# Product of resistivity and mean free path and phonon-limited resistivity at 300 K calculated for crystals that contain zinc

The 17 crystals that contain zinc in the table below were treated with r2SCAN in the unnamed code, and their calculated product of resistivity and mean free path and phonon-limited resistivity at 300 K are listed.

| crystal | resistivity × mean free path (×10⁻¹⁶ Ω m²) | resistivity from phonons at 300 K (μΩ cm) |
|---|---|---|
| ZnCu (CsCl type) | 7.101 | 4 |
| ZnCu (NiAs type) | 7.208 | 4 |
| ZnPt (WC type) | 7.714 | 6 |
| LiZn (Fd-3m) | 8.510 | 7 |
| Mg2Zn (antifluorite) | 9.280 | 6 |
| ZnNiSb (half-Heusler) | 9.855 | 8 |
| Li2ZnAl (F-43m) | 10.673 | 6 |
| ZnPd (P4/mmm) | 11.027 | 4 |
| MgScZn2 (Heusler) | 12.516 | 10 |
| Y3Zn2Cu (P4/mmm) | 14.027 | 51 |
| Y3Zn2Ag (P4/mmm) | 14.733 | 47 |
| Y3Zn2Pd (P4/mmm) | 15.068 | 36 |
| Y3Zn2Au (P4/mmm) | 15.442 | 45 |
| LaZnSi (P6_3/mmc) | 17.397 | 55 |
| Zn2InN (R-3m) | 17.694 | 40 |
| SrZnCuGe2 (I-4m2) | 19.412 | 15 |
| Sc3ZnO (Pm-3m) | 19.753 | 24 |

A larger product of resistivity and mean free path is, on the whole, accompanied by a higher phonon-limited resistivity at 300 K. This tendency is not without exceptions. SrZnCuGe2 has a larger product of resistivity and mean free path than Y3Zn2Cu (19.412 ×10⁻¹⁶ Ω m² against 14.027 ×10⁻¹⁶ Ω m²), yet its phonon-limited resistivity at 300 K is lower (15 μΩ cm against 51 μΩ cm). At 19.753 ×10⁻¹⁶ Ω m², the product of resistivity and mean free path of Sc3ZnO is the largest in the set. The smallest value, 7.101 ×10⁻¹⁶ Ω m², belongs to ZnCu (CsCl type). The series Y3Zn2Cu 14.027 ×10⁻¹⁶ Ω m², Y3Zn2Ag 14.733 ×10⁻¹⁶ Ω m², Y3Zn2Au 15.442 ×10⁻¹⁶ Ω m² differs only in one element, taken successively down a group, and the product of resistivity and mean free path rises monotonically along it.